# Calculated outward shift of the neighbours and maximum shift of a host atom of point defects in crystals that contain indium

We look at the outward shift of the neighbours and maximum shift of a host atom of 6 point defects in crystals that contain indium. The numbers are calculated, not measured. The method is PBE+D3, and the program is CP2K.

\begin{tabular}{lrrrr}
\hline
crystal & crystal structure & defect & mean outward shift of neighbours (Å) & max. shift of a host atom (Å) \\
\hline
Al3In3P2N4 & P3m1 & In-on-Al antisite (next to 3 N and 1 P), cell of 36 atoms & 0.25 & 0.3 \\
In2AsP & Pmm2 & As vacancy, +1\% biaxial strain in the (100) plane, cell of 31 atoms & -0.37 & 0.5 \\
InSb3Te3Se3 & P1 & Te vacancy (next to 2 In and 1 Sb), cell of 29 atoms & -0.29 & 1.5 \\
InSb3Te6 & – & Te-on-Sb antisite (site 1 of 3), sheet, cell of 20 atoms & 0.01 & 0.1 \\
In2TeC & R3m & In-on-Te antisite, −1\% biaxial strain in the (0001) plane, cell of 28 atoms & -0.15 & 0.3 \\
Al2GaInSb4 & Pmm2 & Sb vacancy (next to 2 Al and 2 In), cell of 31 atoms & -0.30 & 0.7 \\
\hline
\end{tabular}

Crystals with a larger maximum shift of a host atom mostly have a smaller outward shift of the neighbours. This is a tendency, not a strict rule. The Te vacancy in InSb3Te3Se3 and the As vacancy in In2AsP do not fit the tendency. The Te vacancy in InSb3Te3Se3 has a larger maximum shift of a host atom (1.5 Å, against 0.5 Å for the As vacancy in In2AsP). Its outward shift of the neighbours is larger all the same (−0.29 Å, against −0.37 Å). Of all crystals in the table, the Te vacancy in InSb3Te3Se3 has the largest maximum shift of a host atom, at 1.5 Å. The smallest maximum shift of a host atom belongs to the Te-on-Sb antisite in InSb3Te6, at 0.1 Å.